Calculated outward shift of the neighbours and maximum shift of a host atom of cadmium vacancies

For 10 cadmium vacancies, we calculated the outward shift of the neighbours and maximum shift of a host atom with Stillinger-Weber, using LAMMPS. The results are collected in the table below.

<table>
<tr><th>crystal</th><th>crystal structure</th><th>defect</th><th>mean outward shift of neighbours (Å)</th><th>max. shift of a host atom (Å)</th></tr>
<tr><td>Cd3TeSeS</td><td>P3m1</td><td>Cd vacancy (next to 3 S and 1 Se), cell of 23 atoms</td><td>0.07</td><td>0.090</td></tr>
<tr><td>Cd5Se2S3</td><td>R3m</td><td>Cd vacancy (site 5 of 5), cell of 29 atoms</td><td>0.02</td><td>0.039</td></tr>
<tr><td>ZnCdTeSe</td><td>P3m1</td><td>Cd vacancy, cell of 35 atoms</td><td>0.01</td><td>0.011</td></tr>
<tr><td>Cd5Se4S</td><td>Imm2</td><td>Cd vacancy (next to 4 Se), cell of 29 atoms</td><td>−0.02</td><td>0.025</td></tr>
<tr><td>Zn2Cd2TeSe3</td><td>P3m1</td><td>Cd vacancy (next to 4 Se), cell of 31 atoms</td><td>−0.03</td><td>0.035</td></tr>
<tr><td>Cd2HgSeS2</td><td>P3m1</td><td>Cd vacancy (next to 1 S and 3 Se), cell of 23 atoms</td><td>−0.03</td><td>0.050</td></tr>
<tr><td>Zn2Cd2SeS3</td><td>P3m1</td><td>Cd vacancy (next to 1 S and 3 Se), cell of 31 atoms</td><td>−0.23</td><td>0.381</td></tr>
<tr><td>Zn2CdS3</td><td>P3m1</td><td>Cd vacancy (site 1 of 2), cell of 35 atoms</td><td>−0.27</td><td>0.404</td></tr>
<tr><td>Zn2CdSe3</td><td>P3m1</td><td>Cd vacancy, cell of 23 atoms</td><td>−0.28</td><td>0.414</td></tr>
<tr><td>Cd2SeS</td><td>P3m1</td><td>Cd vacancy (next to 1 S and 3 Se), cell of 35 atoms</td><td>−0.32</td><td>0.467</td></tr>
</table>

In most cases, the crystal with the larger maximum shift of a host atom has the smaller outward shift of the neighbours. An example that does not fit is the Cd vacancy in Cd3TeSeS, whose maximum shift of a host atom (0.090 Å) is larger than that of the Cd vacancy in Cd5Se4S (0.025 Å), although its outward shift of the neighbours (0.07 Å) is larger than that of the Cd vacancy in Cd5Se4S (−0.02 Å). The maximum shift of a host atom ranges from 0.011 Å for the Cd vacancy in ZnCdTeSe to 0.467 Å for the Cd vacancy in Cd2SeS.